### Crystals that contain niobium: formation energy, minimum direct gap and density

The table lists formation energy, minimum direct gap and density for 7 crystals that contain niobium, all calculated with PBE in VASP 6.6.1.

| crystal | structure | formation energy (eV/atom) | minimum direct gap (eV) | density (g/cm³) |
|---|---|---|---|---|
| NbAsO5 | Cc | -1.82 | 2.049 | 4.68 |
| Sr2NbBiO6 | Pmm2 | -2.40 | 2.151 | 5.44 |
| NbAlO4 | P-4m2 | -2.65 | 2.190 | 5.05 |
| Ba2NbInO6 | Amm2 | -2.57 | 2.811 | 6.31 |
| YNbO4 | Pmc2_1 | -3.05 | 2.975 | 5.45 |
| Sr2ScNbO6 | I4/m | -3.15 | 3.032 | 5.07 |
| YNbO4 | P2/c | -3.21 | 3.769 | 5.46 |

A tendency is clear: where the formation energy is higher, the minimum direct gap is mostly smaller. Against the trend, the minimum direct gap of Ba2NbInO6 (2.811 eV) is larger than that of NbAlO4 (2.190 eV), even though the formation energy of Ba2NbInO6 is higher, -2.57 eV/atom against -2.65 eV/atom. Of the crystals in the table, NbAsO5 has the highest formation energy, -1.82 eV/atom, and YNbO4 (P2/c) the lowest formation energy, -3.21 eV/atom. With PBE, volumes usually come out slightly larger than measured, which makes the densities slightly too low.